### Films that contain fluorine compared by electron affinity, mean nearest-neighbour distance and band gap

Below, electron affinity, mean nearest-neighbour distance and band gap for 14 films that contain fluorine. All of it was calculated in GPAW at the PBE level.

```
crystal         crystal structure                              film  electron affinity (eV)  mean nearest-neighbour distance (Å)  band gap (eV)
MgF2(001)                    Pa-3                             7.5 Å                   2.740                                 1.96            5.4
MgZnF4(100)               P-42_1m                             7.1 Å                   4.263                                 1.98            4.6
HfNF(100)                  Pmn2_1                             5.0 Å                   3.674                                 2.00            2.2
Al4As3F3(010)                  Cm                             7.9 Å                   3.806                                 2.06            1.9
SrMgF4(010)                Cmc2_1                            22.1 Å                   1.595                                 2.07            6.3
K2PtF6(10-10)               P-3m1                             5.1 Å                   3.147                                 2.15            2.4
Ge4F(0001)                      –  13 Å, H-capped, F at the surface                   7.036                                 2.20            0.0
LuF3(0001)                  P-3c1                             6.8 Å                   2.256                                 2.27            6.6
Sr2NF(11-20)                 R-3m                             3.8 Å                   1.728                                 2.36            0.4
Sr2ClF3(11-20)                R3m                             4.2 Å                   1.653                                 2.43            5.1
BaSrF4(100)                Pmn2_1                             8.0 Å                   1.107                                 2.46            5.9
SrF2(111)                fluorite                             6.8 Å                   1.434                                 2.50            6.2
BaF2(010)                    Pnma                             8.2 Å                   1.042                                 2.58            5.8
YTeF(100)                  P4/nmm                            10.1 Å                   3.405                                 2.60            1.0
```

Band gap and electron affinity roughly move against each other: where the band gap is larger, the electron affinity is mostly smaller. MgZnF4(100) breaks this: its band gap is larger than that of Sr2NF(11-20), 4.6 eV against 0.4 eV, yet its electron affinity is larger, 4.263 eV against 1.728 eV. The same thing happens with LuF3(0001) and BaF2(010). LuF3(0001) has the larger band gap of the two, 6.6 eV compared with 5.8 eV, and still its electron affinity of 2.256 eV is larger than that of BaF2(010), which is 1.042 eV. The band gap spans from Ge4F(0001), at 0.0 eV, to LuF3(0001), at 6.6 eV.